Using the unnamed code with PBEsol, I calculated the band gap and minimum optical phonon frequency of 16 crystals that contain lead, as listed below.

| crystal | structure | band gap (eV) | min. optical phonon at Γ (cm⁻¹) |
|---|---|---|---|
| NbRu2PbO6 | P4/mmm | 0.0 | -311.2 |
| KPbAs | P4_2/mmc | 0.0 | -118.1 |
| LaAuPb | P6_3mc | 0.0 | 56.0 |
| MgCdPb2N4 | I-4 | 0.0 | 93.2 |
| CaNb2PbO6 | P4/mmm | 0.0 | -78.0 |
| AuPb4 | Ccce | 0.0 | 19.7 |
| MgPb3O4 | P4/mmm | 0.0 | -358.8 |
| Ti2Pb2O5 | P4/mmm | 0.0 | -153.3 |
| InPbAsSe | R3m | 0.3 | 14.9 |
| ZnPbS2 | P-4m2 | 0.6 | 53.2 |
| LaTaPb2O6 | I4/m | 1.5 | -134.3 |
| CaTi2PbO6 | I-42m | 1.9 | -104.0 |
| La2TiPbO6 | R-3 | 2.0 | 77.3 |
| PbZrO3 | Imma | 2.0 | -58.0 |
| ZrTi2Pb3O9 | Pmm2 | 2.1 | 42.4 |
| ZrHf2Pb3O9 | P4/mmm | 2.4 | -125.2 |

In terms of minimum optical phonon frequency, MgCdPb2N4 was at the top with 93.2 cm⁻¹ and MgPb3O4 at the bottom with -358.8 cm⁻¹. The band gap did not follow the minimum optical phonon frequency in any clear way here. We read each negative value in the phonon frequencies as an imaginary frequency. Its presence meant the structure was unstable in the form we had.